Listed below are the maximum atomic spin moment, distance to the site's neighbours, change in volume per atom and gap between filled and empty levels of 8 point defects in crystals that contain oxygen, as calculated in Quantum ESPRESSO 7.5 with PBEsol.

| crystal | crystal structure | defect | max. spin moment of an atom (μB) | mean distance to neighbours (Å) | change in volume (%) | gap between filled and empty levels (eV) |
|---|---|---|---|---|---|---|
| BaO | rock salt | N-doped, cell of 32 atoms | 0.7 | 2.784 | 0.4 | 0.00 |
| Sr2NiMoO6 | I4/m | In-doped, cell of 40 atoms | 1.4 | 2.097 | 3.0 | 0.00 |
| YCuO2 | R-3m | Pb-doped, cell of 28 atoms | 0.1 | 2.338 | 1.3 | 0.00 |
| CaZn3O4 | Amm2 | 12.5% N | 0.6 | 2.046 | 1.3 | 0.39 |
| Si3Bi2O9 | P6_3/m | Ti-doped, cell of 28 atoms | 0.6 | 1.901 | -3.1 | 0.48 |
| Li2BeSiO4 | C222_1 | 6.25% F | 0.1 | 1.725 | 2.3 | 1.07 |
| Li3NbO4 | I-43m | P-doped, cell of 32 atoms | 0.3 | 2.431 | 6.0 | 0.11 |
| ScGa2InO6 | R3 | 12.5% Zn | 0.1 | 2.088 | 0.5 | 0.00 |

The distance to the site's neighbours and the gap between filled and empty levels tend to move in opposite directions: crystals with a larger distance to the site's neighbours mostly show a smaller gap between filled and empty levels. The tendency does not hold for P-doped Li3NbO4 and ScGa2InO6 with 12.5% Zn. The distance to the site's neighbours is 2.431 Å for P-doped Li3NbO4 and 2.088 Å for ScGa2InO6 with 12.5% Zn, but the gap between filled and empty levels of P-doped Li3NbO4, 0.11 eV, is larger than the 0.00 eV of ScGa2InO6 with 12.5% Zn.